This section reports calculated band gap, electronic permittivity and mean nearest-neighbour distance for 10 crystals of three elements. All values come from PBE calculations carried out in the unnamed code.

| crystal | band gap (eV) | electronic relative permittivity | mean nearest-neighbour distance (Å) |
|---|---|---|---|
| Al2BN3 (Cmc2_1) | 4.7 | 4.7 | 1.70 |
| Na2CO3 (C2/m) | 3.8 | 2.3 | 1.69 |
| CaHfO3 (cubic perovskite) | 3.7 | 4.5 | 2.23 |
| Be4SeS3 (P-43m) | 2.7 | 5.4 | 2.13 |
| Si5GeN8 (R-3m) | 2.4 | 5.6 | 1.83 |
| KTaO3 (cubic perovskite) | 2.2 | 5.4 | 2.18 |
| Zn3CdS4 (P3m1) | 1.5 | 6.0 | 2.38 |
| Hf3Si3N8 (Imm2) | 1.3 | 7.3 | 1.81 |
| VCu3S4 (P-43m) | 1.0 | 7.1 | 2.25 |
| Sc4GaN5 (C2/m) | 0.5 | 10.3 | 2.22 |

The electronic permittivity ranges from 2.3 for Na2CO3 up to 10.3 for Sc4GaN5. As a rule, though not without exceptions, the crystals with a larger band gap are those with a lower electronic permittivity. One departure from the trend involves Al2BN3 and Na2CO3. The band gap is 4.7 eV for Al2BN3 and 3.8 eV for Na2CO3, whereas the electronic permittivity is 4.7 and 2.3 respectively, so the electronic permittivity of Al2BN3 is higher despite its larger band gap.

With PBE, calculated band gaps tend to come out smaller than those measured.